### Table of maximum zone-centre phonon frequency without LO shift, minimum optical phonon frequency and volume per atom for crystals of space group I4/mmm

Below are maximum zone-centre phonon frequency without LO shift, minimum optical phonon frequency and volume per atom for 12 crystals of space group I4/mmm. They come from calculations with PBE+D3(BJ), carried out in CP2K. Unlike the other columns, the mean atomic mass is taken from the formula rather than calculated.

```
crystal,"max. phonon at Γ, no LO shift (cm⁻¹)",min. optical phonon at Γ (cm⁻¹),mean atomic mass (u),volume per atom (Å³)
Al3Cu,351.6,54.5,36.12,14.5
SrAl4,376.5,67.1,39.11,21.6
K3BrCl2,149.7,39.6,44.68,32.7
Al3In,262.6,127.8,48.94,18.5
Al3Sn,252.5,99.9,49.91,18.9
LaB2,1090.5,158.1,53.51,18.6
LaC2,1672.9,289.6,54.31,16.8
Ga2TeS2,279.5,74.5,66.23,19.6
In2TeS2,278.5,46.0,84.27,23.6
Sb2TeS2,298.5,-63.6,87.05,25.2
Ag2Se,88.2,84.5,98.24,21.1
In2Se,97.8,70.8,102.87,31.6
```

K3BrCl2 has the largest volume per atom here, at 32.7 Å³, and Al3Cu the smallest, at 14.5 Å³. There is a tendency for the minimum optical phonon frequency to go down as the volume per atom goes up, with some exceptions.

The tendency does not hold for Al3Sn and Al3Cu. Although Al3Sn has the larger volume per atom, 18.9 Å³ compared with 14.5 Å³, its minimum optical phonon frequency of 99.9 cm⁻¹ is higher than the 54.5 cm⁻¹ of Al3Cu. For the 4 entries that contain aluminium, the mean volume per atom is 18.4 Å³. The remaining entries give 23.7 Å³. Any negative value among the phonon frequencies below marks an imaginary frequency. Such a frequency tells us that the structure would not stay in this form.